I used GPAW with PBE to calculate the mean nearest-neighbour distance and Fermi velocity of 11 crystals of three elements. The table collects the results.

\begin{tabular}{lrr}
\hline
crystal & mean nearest-neighbour distance (Å) & mean Fermi velocity (×10⁵ m/s) \\
\hline
Cd2AgAu (Heusler) & 2.9265 & 14.39 \\
AlInBi2 (Pmmm) & 3.0791 & 9.75 \\
MnCdTe2 (P4/mmm) & 2.9765 & 5.86 \\
Hg2TeSe (R-3m) & 2.9610 & 5.94 \\
Mo2GeSn (P3m1) & 2.6243 & 3.44 \\
NiCuSe2 (P3m1) & 2.3335 & 3.65 \\
Hg2TeSe (P4/mmm) & 2.9858 & 6.29 \\
NiPtRu2 (Cmmm) & 2.6485 & 3.39 \\
NbMn2Al (Heusler) & 2.5977 & 2.28 \\
TiNbAl2 (I4/mmm) & 2.8185 & 3.90 \\
Cu2BiBr (P-6m2) & 2.7796 & 5.67 \\
\hline
\end{tabular}

Where the Fermi velocity is higher, the mean nearest-neighbour distance tends to be larger too. The tendency does not hold for Cd2AgAu and MnCdTe2. The Fermi velocity of Cd2AgAu is higher (14.39 ×10⁵ m/s against 5.86 ×10⁵ m/s), but its mean nearest-neighbour distance (2.9265 Å) is smaller than that of MnCdTe2 (2.9765 Å). In this table the largest mean nearest-neighbour distance belongs to AlInBi2, with 3.0791 Å, and the smallest mean nearest-neighbour distance to NiCuSe2, with 2.3335 Å.